Crystals of three elements: volume per atom and density

For 17 crystals of three elements, the table gives the volume per atom and density as calculated with r2SCAN in VASP.

| crystal | structure | volume per atom (Å³) | density (g/cm³) |
|---|---|---|---|
| VWC2 | Pmm2 | 9.9 | 10.90 |
| TaVNi6 | Pmm2 | 11.5 | 10.56 |
| W2Si3Ge | Pm | 13.8 | 10.49 |
| Hg6Sb3As | R-3m | 30.4 | 8.98 |
| Nb2MoN3 | P-62m | 10.6 | 8.44 |
| LiAuSb | P4_222 | 22.5 | 8.02 |
| CaSn2Pb | P4/mmm | 27.8 | 7.24 |
| GaIn5N6 | P3m1 | 14.9 | 6.74 |
| YAgTe2 | P-42_1m | 29.9 | 6.27 |
| AlAgTe2 | P-42_1m | 26.0 | 6.22 |
| TlPbBr3 | I4/mcm | 38.1 | 5.68 |
| NaNbO2 | P6_3/mmc | 10.9 | 5.65 |
| SrCuO2 | Cmcm | 14.3 | 5.31 |
| LaYO3 | P-6m2 | 20.6 | 4.44 |
| Cu3PS4 | P2_1 | 17.8 | 4.08 |
| CaCuH3 | cubic perovskite | 9.3 | 3.81 |
| SnSiO4 | P6_3 | 19.2 | 3.03 |

The largest volume per atom belongs to TlPbBr3, with 38.1 Å³. At the other end, the volume per atom of CaCuH3 is smallest, with 9.3 Å³. Knowing the volume per atom of a crystal here says little about its density. In units of u and Å³, the ratio of mean atomic mass to volume per atom, times 1.6605, gives the density in g/cm³.